For 7 crystals of the Cu3Au type, we calculated transverse speed of sound, mean nearest-neighbour distance and shear modulus with PBE, using VASP. The results are given in the following table.

| crystal | transverse speed of sound (km/s) | mean nearest-neighbour distance (Å) | shear modulus (GPa) |
|---|---|---|---|
| Ir3Si | 2.74 | 2.709 | 134.43 |
| TiNi3 | 3.43 | 2.552 | 93.06 |
| MnPt3 | 2.29 | 2.776 | 92.00 |
| Zr3Al | 3.06 | 3.098 | 55.77 |
| Cd3Mo | 2.22 | 3.005 | 46.11 |
| NiAg3 | 1.73 | 2.831 | 29.59 |
| SrCa3 | 2.00 | 3.997 | 7.67 |

The shear modulus and the mean nearest-neighbour distance tend to move in opposite directions: a higher shear modulus usually comes with a smaller mean nearest-neighbour distance. An exception is found in Zr3Al and NiAg3. The shear modulus is 55.77 GPa for Zr3Al and 29.59 GPa for NiAg3, so Zr3Al has the higher shear modulus, while its mean nearest-neighbour distance, 3.098 Å, is larger than that of NiAg3, 2.831 Å. Among these crystals, SrCa3 has the largest mean nearest-neighbour distance (3.997 Å), while TiNi3 has the smallest (2.552 Å).